Calculated volume per atom and density of crystals that contain cobalt

Calculations with VASP at the PBE level have now been completed for 11 crystals that contain cobalt, and the table gives their volume per atom and density.

```json
[
  {"crystal": "Co3Ni3WMo (P-6m2)", "volume per atom (Å³)": 11.70, "density (g/cm³)": 11.22},
  {"crystal": "CaCoSO (Cmcm)", "volume per atom (Å³)": 15.50, "density (g/cm³)": 3.94},
  {"crystal": "MnCoSb2As2 (Pm)", "volume per atom (Å³)": 18.78, "density (g/cm³)": 7.47},
  {"crystal": "TiCo2 (P6_3/mmc)", "volume per atom (Å³)": 12.24, "density (g/cm³)": 7.50},
  {"crystal": "Sc2Co (I4/mcm)", "volume per atom (Å³)": 18.64, "density (g/cm³)": 4.42},
  {"crystal": "BaCo2As2O8 (R-3)", "volume per atom (Å³)": 13.62, "density (g/cm³)": 5.00},
  {"crystal": "Co2NiSi6 (Cmcm)", "volume per atom (Å³)": 12.93, "density (g/cm³)": 4.93},
  {"crystal": "TiAlCoNi (P4mm)", "volume per atom (Å³)": 12.77, "density (g/cm³)": 6.26},
  {"crystal": "TaAl4Co (R-3m)", "volume per atom (Å³)": 16.82, "density (g/cm³)": 5.72},
  {"crystal": "Fe2Co3Ni2Pt (R3m)", "volume per atom (Å³)": 11.94, "density (g/cm³)": 10.45},
  {"crystal": "Al5CoNi3Ru (Amm2)", "volume per atom (Å³)": 12.35, "density (g/cm³)": 6.33}
]
```

At 11.22 g/cm³, the density of Co3Ni3WMo is the highest in the set, while CaCoSO comes lowest with 3.94 g/cm³. As a rule, a larger volume per atom goes along with a lower density in this table. For MnCoSb2As2 and Co2NiSi6, things go the other way: MnCoSb2As2 leads in volume per atom with 18.78 Å³ against 12.93 Å³, but its density is higher, at 7.47 g/cm³ compared with 4.93 g/cm³. Although MnCoSb2As2 has the larger volume per atom, it is the denser of the two, because its atoms are heavier on average: 84.54 u against 38.34 u for Co2NiSi6. Density is mean atomic mass over volume per atom, so this accounts for the difference. The 5 crystals that contain nickel have a mean density of 7.84 g/cm³, and the others one of 5.67 g/cm³.

Densities from PBE are usually slightly too low, since the volumes it gives are slightly larger than measured.